# A table of surface energy and work function for films with (110) faces that contain aluminium

We calculated the surface energy and work function for 13 films with (110) faces that contain aluminium, using PBEsol in GPAW, and collected the results in the table that follows.

| crystal | crystal structure | film | surface energy (J/m²) | work function (eV) |
|---|---|---|---|---|
| TiAlRu2(110) | P4/mmm | 4.3 Å | 2.620 | 4.64 |
| Al2CoIr(110) | P4/mmm | 4.1 Å | 2.416 | 4.88 |
| Al4CoRh2Ru(110) | P4mm | 8.3 Å | 2.317 | 4.86 |
| AlCoNiRu(110) | F-43m | 8.1 Å | 2.292 | 4.75 |
| TiTaAl2(110) | Pmmm | 9.3 Å | 2.004 | 4.56 |
| TiAlCoCu(110) | Pmm2 | 8.7 Å | 1.695 | 4.49 |
| Mn2AlAu(110) | Pmmm | 9.0 Å | 1.524 | 4.69 |
| Al5Ni2(110) | C2/m | 10.6 Å | 1.513 | 4.11 |
| Sc2ZnAl(110) | Heusler | 9.4 Å | 1.494 | 3.90 |
| LuYMgAl(110) | F-43m | 10.2 Å | 1.227 | 3.90 |
| Al(110) | I4/mmm | 16.0 Å | 1.087 | 4.32 |
| Li2AlAg(110) | F-43m | 6.6 Å | 0.984 | 3.78 |
| AlGaAu(110) | P4mm | 12.9 Å | 0.819 | 4.66 |

Al2CoIr(110) comes out with the largest work function in the table, 4.88 eV, while Li2AlAg(110) has the smallest, 3.78 eV. There is a tendency here: where the surface energy is higher, the work function is usually larger too.

An exception is Al5Ni2(110): its surface energy is higher than that of AlGaAu(110) (1.513 J/m² against 0.819 J/m²), yet its work function is smaller (4.11 eV against 4.66 eV). We see the same kind of exception again with TiAlRu2(110) and AlCoNiRu(110). Here TiAlRu2(110) has the higher surface energy, 2.620 J/m² against 2.292 J/m² for AlCoNiRu(110), so you might expect its work function to follow, but the work function of TiAlRu2(110) is smaller, at 4.64 eV compared with 4.75 eV. The 4 crystals that contain cobalt have a mean work function of 4.75 eV, while the others average 4.28 eV.